### Band gap, electron affinity and ionisation energy calculated for films with (001) faces

We calculated the band gap, electron affinity and ionisation energy of 13 films with (001) faces with PBEsol, using CP2K, and collect the results in the table below. All calculations were performed on structures that had previously been relaxed with PBE.

```
crystal,crystal structure,film,band gap (eV),electron affinity (eV),ionisation energy (eV)
SrMoO4(001),I4_1/a,9.1 Å,3.7,3.5,7.208
ZrHfO4(001),P2_1/c,8.1 Å,3.3,3.2,6.471
ScAlO3(001),C2/m,5.8 Å,3.3,3.3,6.582
HfO2(001),Pbca,5.1 Å,3.2,4.2,7.322
LuTaO4(001),P2/c,5.2 Å,3.2,3.6,6.782
Ba2HfO4(001),I4/mmm,6.8 Å,2.7,0.9,3.646
TiO2(001),C2/m,19.0 Å,2.5,4.7,7.130
MgTi2O5(001),Cmcm,15.2 Å,2.1,4.1,6.269
RbBiO2(001),C2/c,12.6 Å,1.9,2.4,4.340
Na3PSe4(001),P-42_1c,11.2 Å,1.4,4.0,5.457
NaMgAs(001),P4/nmm,21.6 Å,0.9,2.2,3.086
CdSnO3(001),C2/m,21.6 Å,0.7,6.6,7.288
SnSe(001),rock salt,12.1 Å,0.4,3.8,4.218
```

In general, the ionisation energy increases with the electron affinity, so that a larger electron affinity mostly goes along with a higher ionisation energy. This trend is not without exceptions. MgTi2O5(001) has a larger electron affinity than SrMoO4(001) (4.1 eV against 3.5 eV), yet its ionisation energy is lower (6.269 eV against 7.208 eV). With an electron affinity of 6.6 eV, CdSnO3(001) stands at the upper end of the range, while Ba2HfO4(001), at 0.9 eV, marks the lower end.